# Crystals of three elements: volume per atom, density and minimum direct gap

Below are the calculated volume per atom, density and minimum direct gap of 9 crystals of three elements. The calculations used PBEsol as implemented in VASP 6.6.1. The mean atomic mass is not a result of the calculations, but follows directly from the chemical formula.

\begin{tabular}{lrrrrr}
\hline
crystal & structure & mean atomic mass (u) & volume per atom (Å³) & density (g/cm³) & minimum direct gap (eV) \\
\hline
AlBiO3 & R-3c & 56.8 & 10.7 & 8.80 & 2.7 \\
Hf3Ge3N8 & Imm2 & 61.8 & 11.9 & 8.66 & 1.1 \\
BaPbO2 & Pma2 & 94.1 & 19.5 & 8.00 & 1.7 \\
Pb3SeS2 & Immm & 127.4 & 26.6 & 7.95 & 0.2 \\
Mg2CdO3 & C2/m & 34.8 & 10.7 & 5.42 & 2.3 \\
KNbO3 & Pm & 36.0 & 12.8 & 4.66 & 2.8 \\
BaNaP & P-62m & 63.8 & 27.8 & 3.81 & 0.8 \\
Al6GaN7 & R3m & 23.5 & 10.6 & 3.69 & 3.2 \\
Na3InF6 & P2\_1/c & 29.8 & 13.6 & 3.64 & 5.2 \\
\hline
\end{tabular}

As a rule, though not without exceptions, the mean atomic mass is higher for crystals whose volume per atom is larger. The tendency does not hold for Na3InF6 and AlBiO3. Although the volume per atom of Na3InF6 is larger (13.6 Å³ compared with 10.7 Å³), its mean atomic mass of 29.8 u is lower than the 56.8 u of AlBiO3. The largest volume per atom in the table belongs to BaNaP (27.8 Å³), the smallest to Al6GaN7 (10.6 Å³).